Table of refractive indices at 589 nm with excitons, crystals that contain hafnium

This table covers 12 crystals that contain hafnium. The columns give refractive indices at 589 nm with excitons, calculated with HSE06+BSE in VASP. The structures used here come from a relaxation with PBEsol. That step came first. Unlike the other values, the mean atomic mass is fixed by the formula.

| crystal | structure | mean atomic mass (u) | refractive index at 589 nm, with excitons |
|---|---|---|---|
| HfSnO4 | P2_1/m | 60 | 1.837 |
| ZrHfO4 | P2_1/m | 56 | 1.856 |
| MgHfAl2O6 | R3 | 35 | 1.974 |
| HfTiO4 | P2_1/m | 48 | 1.978 |
| Lu2MgHfO6 | R3 | 65 | 2.053 |
| SrHfO3 | R-3c | 63 | 2.069 |
| MgSc2HfO6 | R3 | 39 | 2.105 |
| HfZnO3 | R-3 | 58 | 2.171 |
| HfO2 | P4_2/nmc | 70 | 2.227 |
| ZrHf3O8 | I-42m | 63 | 2.250 |
| ZrHfO4 | I4_1/a | 56 | 2.274 |
| Zr3HfO8 | I-42m | 48 | 2.298 |

Zr3HfO8 has the highest refractive index at 589 nm with excitons in the table, 2.298. The lowest refractive index at 589 nm with excitons belongs to HfSnO4, with 1.837. Sorting by refractive index at 589 nm with excitons gives no clear order in the mean atomic mass.